A survey of mean nearest-neighbour distance, bulk modulus and Young's modulus in crystals of four elements

The table below lists the calculated mean nearest-neighbour distance, bulk modulus and Young's modulus of 11 crystals of four elements. All values were obtained with PET-OMat-S in UPET 0.3.1.

<table>
<tr><th>crystal</th><th>structure</th><th>mean nearest-neighbour distance (Å)</th><th>bulk modulus (GPa)</th><th>Young's modulus (GPa)</th></tr>
<tr><td>Al3In3As4P2</td><td>Cm</td><td>2.50</td><td>60.46</td><td>84.8</td></tr>
<tr><td>Sr2VSbO6</td><td>Fm-3m</td><td>2.17</td><td>151.22</td><td>170.2</td></tr>
<tr><td>AlRuBi2O6</td><td>R-3</td><td>2.04</td><td>131.11</td><td>157.0</td></tr>
<tr><td>NaLaPI</td><td>P4/mmm</td><td>3.03</td><td>39.33</td><td>58.7</td></tr>
<tr><td>Lu5Y2GaN8</td><td>P4/mmm</td><td>2.32</td><td>162.60</td><td>295.6</td></tr>
<tr><td>Al6CuRuMo</td><td>I4mm</td><td>2.53</td><td>103.63</td><td>74.5</td></tr>
<tr><td>Li2Mg2BiAs</td><td>Pmm2</td><td>2.75</td><td>41.58</td><td>63.6</td></tr>
<tr><td>TaNb5CN2</td><td>Cm</td><td>2.18</td><td>238.29</td><td>262.2</td></tr>
<tr><td>CoIrW3Mo3</td><td>R3</td><td>2.52</td><td>267.44</td><td>267.4</td></tr>
<tr><td>CaTiB4C4</td><td>P4/m</td><td>1.73</td><td>162.47</td><td>249.8</td></tr>
<tr><td>Mg4In8SbAs3</td><td>Cm</td><td>2.82</td><td>31.09</td><td>19.6</td></tr>
</table>

The mean nearest-neighbour distance ranges from 1.73 Å for CaTiB4C4 to 3.03 Å for NaLaPI. Where the mean nearest-neighbour distance is larger, the Young's modulus is generally lower. The trend fails for CoIrW3Mo3 against AlRuBi2O6: CoIrW3Mo3 leads in mean nearest-neighbour distance (2.52 Å against 2.04 Å), but its Young's modulus is higher (267.4 GPa against 157.0 GPa). A close match in mean nearest-neighbour distance does not guarantee a close match in Young's modulus. Al3In3As4P2 and CoIrW3Mo3 lie at 2.50 Å and 2.52 Å in the one, yet at 84.8 GPa and 267.4 GPa in the other. Calculations of this kind cannot show whether all of these crystals can actually be made, and some of them exist only on paper.